## Band gap, ionisation energy and electron affinity of films that contain tin: calculated values

This table holds calculated band gap, ionisation energy and electron affinity for 8 films that contain tin. The calculations used TPSS and were run in VASP. I took the structures from an earlier relaxation with r2SCAN.

| crystal | crystal structure | film | band gap (eV) | ionisation energy (eV) | electron affinity (eV) |
|---|---|---|---|---|---|
| SnO2(110) | rutile | 13.5 Å | 1.1 | 7.53 | 6.46 |
| GeSnO4(010) | Cmmm | 13.3 Å | 1.2 | 7.44 | 6.20 |
| HfSnO4(100) | P2_1/m | 11.3 Å | 2.3 | 6.89 | 4.61 |
| GeSn2Te2Se(11-20) | P3m1 | 6.4 Å | 0.6 | 4.75 | 4.14 |
| SnPbTeSe(11-20) | R3m | 8.8 Å | 0.9 | 4.52 | 3.58 |
| Sn3Te2Se(010) | C2/m | 13.1 Å | 0.6 | 4.46 | 3.86 |
| Sn3TeSe2(100) | Immm | 8.7 Å | 0.5 | 4.35 | 3.84 |
| NaSnP(11-20) | P6_3mc | 9.8 Å | 0.2 | 3.72 | 3.47 |

- The band gap is largest for HfSnO4(100) (2.3 eV) and smallest for NaSnP(11-20) (0.2 eV).
- The ionisation energy and the band gap tend to move together in this set: crystals with a higher ionisation energy usually have a larger band gap.
- An exception to this is SnO2(110). Its ionisation energy (7.53 eV) is higher than that of HfSnO4(100) (6.89 eV), yet its band gap (1.1 eV) is smaller than the 2.3 eV of HfSnO4(100).
- For the crystals that contain oxygen, 3 in all, the mean band gap comes to 1.5 eV, against 0.6 eV for the remaining ones.